Computed Debye temperature, mean nearest-neighbour distance and shear modulus for a set of crystals of space group F-43m

The table below lists the Debye temperature, mean nearest-neighbour distance and shear modulus of 9 crystals of space group F-43m. All values were calculated with PET-OMat-S in UPET 0.3.1.

```
crystal,elastic Debye temperature (K),mean nearest-neighbour distance (Å),shear modulus (GPa)
LiAlCo4Se8,270.7,2.398,26
Fe2CoGe,458.6,2.475,84
ZnRhIrGe,263.7,2.635,46
Li2CuSb,308.5,2.744,28
K2InTl,84.5,3.565,3
AlGaFe4O8,563.1,1.916,70
LuInCuAu,184.6,2.918,26
Li2InNi,298.5,2.680,25
LaCeCu4,186.0,2.817,17
```

When we compare mean nearest-neighbour distance and Debye temperature, we find that they tend to move in opposite directions: a larger mean nearest-neighbour distance mostly goes with a lower Debye temperature. The trend does not hold for Li2CuSb and LiAlCo4Se8. Although the mean nearest-neighbour distance of Li2CuSb is larger (2.744 Å compared with 2.398 Å), its Debye temperature of 308.5 K is higher than the 270.7 K of LiAlCo4Se8. Among these crystals, the mean nearest-neighbour distance is largest for K2InTl and smallest for AlGaFe4O8, with values of 3.565 Å and 1.916 Å respectively.